All mean nearest-neighbour distance, density, minimum direct gap and effective electron mass values for the 13 crystals that contain boron below were calculated in the unnamed plane-wave code at the PBEsol level.

```
crystal    structure  mean nearest-neighbour distance (Å)  density (g/cm³)  minimum direct gap (eV)  electron mass (mₑ)
Sc4InBP6        P3m1                               2.4107            3.153                      0.4                 0.7
ScIn2BN4          Cm                               1.8363            5.683                      0.7                 0.2
Sc3AlBN5          Cm                               1.8689            3.903                      1.1                 0.5
Ga2BP3        Cmc2_1                               2.0974            4.017                      1.4                 0.3
Sr2MgB2S6       C2/m                               2.0922            3.047                      1.6                 0.8
Sc4AlBN6        P3m1                               1.8992            3.402                      2.5                 0.4
AlGa2BN4        P3m1                               1.7826            4.936                      2.9                 0.3
K2ScBO4        F-43m                               1.9748            2.733                      2.9                 0.5
Al2GaB3N6       P3m1                               1.6588            3.999                      3.6                 0.6
LuAl2BO6         R32                               1.6872            5.966                      3.6                 0.4
AlBN2           P3m1                               1.6652            3.350                      4.2                 0.9
YB3O6           Ibam                               1.4766            3.713                      5.3                 0.9
LiBF4           Cmcm                               1.4962            2.357                      8.6                 0.7
```

In general, a larger mean nearest-neighbour distance goes along with a smaller minimum direct gap in this set. This is not without exceptions. Sr2MgB2S6, whose mean nearest-neighbour distance of 2.0922 Å is larger than that of ScIn2BN4 (1.8363 Å), has a minimum direct gap of 1.6 eV, which is larger than the 0.7 eV of ScIn2BN4.